## Computed Debye temperature, density and shear modulus of selected crystals of space group P-6

The table lists the Debye temperature, density and shear modulus of 9 crystals of space group P-6. All values were calculated with PET-OMat-S in UPET.

```
crystal,elastic Debye temperature (K),density (g/cm³),shear modulus (GPa)
Ca3Ag3As2P,314,5.41,37.47
TiTa2Nb2WN6,567,10.54,156.04
Ba3Sr3Zn2N6,282,4.94,27.71
Zr5HfO6,533,7.88,113.46
Ca3Ag3Sb2P,264,5.63,29.44
Zr2HfW3N6,514,11.58,144.89
Ca3Ag3AsP2,327,5.16,38.14
Ti3Co3SiGe2,482,6.74,80.46
TaVCN,547,9.95,131.25
```

In most pairs of crystals, the one with the higher shear modulus also has the higher density. Compare Ca3Ag3AsP2 with Ca3Ag3Sb2P. Ca3Ag3AsP2 has the higher shear modulus of the two, 38.14 GPa against 29.44 GPa. Its density is still lower, 5.16 g/cm³ against 5.63 g/cm³. This pair is an exception.